This report covers 12 crystals of space group R-3m that contain platinum. Their density of states near the Fermi level and mean nearest-neighbour distance were obtained from PBEsol calculations carried out in VASP and are given in the following table.

| crystal | DOS within 0.2 eV of the Fermi level (states/eV per atom) | mean nearest-neighbour distance (Å) |
|---|---|---|
| Li4AlAgPt2 | 0.3 | 2.53 |
| Zn3PtSiS2 | 0.5 | 2.36 |
| Ni2PtSi4 | 0.3 | 2.34 |
| Ni2PtRu | 1.3 | 2.54 |
| Co2Ni2Pt | 1.2 | 2.45 |
| Cu5Pt | 0.4 | 2.37 |
| Ni2PdPt | 1.5 | 2.59 |
| Fe2Co3Pt3 | 1.0 | 2.43 |
| AlGaPt | 0.4 | 2.54 |
| Pd2Pt3 | 1.8 | 2.75 |
| NiPt | 1.5 | 2.60 |
| Hf2FePt3 | 0.9 | 2.66 |

Crystals with a larger mean nearest-neighbour distance tend to have a higher density of states near the Fermi level as well, although the relation is not strict. This does not hold for Li4AlAgPt2 and Zn3PtSiS2. The mean nearest-neighbour distance is 2.53 Å for Li4AlAgPt2 and 2.36 Å for Zn3PtSiS2, while the density of states near the Fermi level is 0.3 states/eV per atom and 0.5 states/eV per atom, so the density of states near the Fermi level of Li4AlAgPt2 is lower. An almost identical mean nearest-neighbour distance, 2.53 Å for Li4AlAgPt2 and 2.54 Å for Ni2PtRu, does not lead to a similar density of states near the Fermi level. The values are 0.3 states/eV per atom and 1.3 states/eV per atom. The values of mean nearest-neighbour distance are bounded by those of Pd2Pt3 and Ni2PtSi4, at 2.75 Å and 2.34 Å respectively.